### Calculated volume per atom and Poisson's ratio of crystals that contain tellurium

For 10 crystals that contain tellurium I computed volume per atom and Poisson's ratio at the MACE-MPA-0 level in MACE. The table gives the values.

| crystal | volume per atom (Å³) | Poisson's ratio |
|---|---|---|
| CdTe (NiAs type) | 29.050 | 0.41 |
| K2Pd3Te4 (Fddd) | 30.567 | 0.39 |
| Zn4TeSeO2 (P-42m) | 18.166 | 0.37 |
| MgCd4Te4S (Cm) | 33.954 | 0.34 |
| Hg3Te2Se (P3m1) | 35.099 | 0.33 |
| Zn4TeSeS2 (P3m1) | 23.258 | 0.32 |
| Zn6TeS5 (P3m1) | 21.612 | 0.31 |
| In2TeSe (Pmn2_1) | 31.759 | 0.28 |
| MoTe3O12 (Im-3m) | 13.946 | 0.24 |
| SrMgTe2 (P4/mmm) | 33.051 | 0.24 |

The volume per atom and the Poisson's ratio do not appear to be related in any clear way here.

Some of these crystals exist only on paper, and calculations like these do not show whether they can all be made.